Here you will find calculated values of the band gaps for 12 crystals that contain magnesium. The calculations were done with r2SCAN+D4 in VASP. The geometries were not relaxed with the method used for the values here, but with PBE. Please keep in mind that the mean atomic mass follows from the formula alone and did not come out of the calculations.

| crystal | structure | band gap (eV) | mean atomic mass (u) |
|---|---|---|---|
| Mg3Hg5O8 | Pm | 0.00 | 75 |
| Mg3Zn5O8 | Pm | 1.99 | 33 |
| CaMgO2 | P4/mmm | 3.86 | 24 |
| MgF2 | Pa-3 | 7.63 | 21 |
| Mg2As2O7 | C2/m | 3.70 | 28 |
| CaMgO2 | Fd-3m | 4.58 | 24 |
| Mg14InSb | P-6m2 | 0.00 | 36 |
| MgZnO2 | Pmc2_1 | 2.54 | 30 |
| MgO | P4_2/mnm | 3.98 | 20 |
| Mg14GaSb | P-6m2 | 0.00 | 33 |
| Mg14AlSb | P-6m2 | 0.00 | 31 |
| MgGa2O4 | spinel | 3.73 | 33 |

If the table is split into the 3 crystals that contain antimony and the rest, the mean band gap is 0.00 eV for the first group and 3.56 eV for the second. There is a tendency, with some exceptions, for the band gap to be smaller in crystals where the mean atomic mass is higher. Compare Mg3Zn5O8 with Mg14AlSb. Although Mg3Zn5O8 has the higher mean atomic mass (33 u, against 31 u for Mg14AlSb), its band gap of 1.99 eV is larger than the 0.00 eV of Mg14AlSb. Likewise, MgGa2O4 has a higher mean atomic mass than MgZnO2 (33 u and 30 u), yet the band gap of MgGa2O4 (3.73 eV) is larger than the band gap of MgZnO2 (2.54 eV).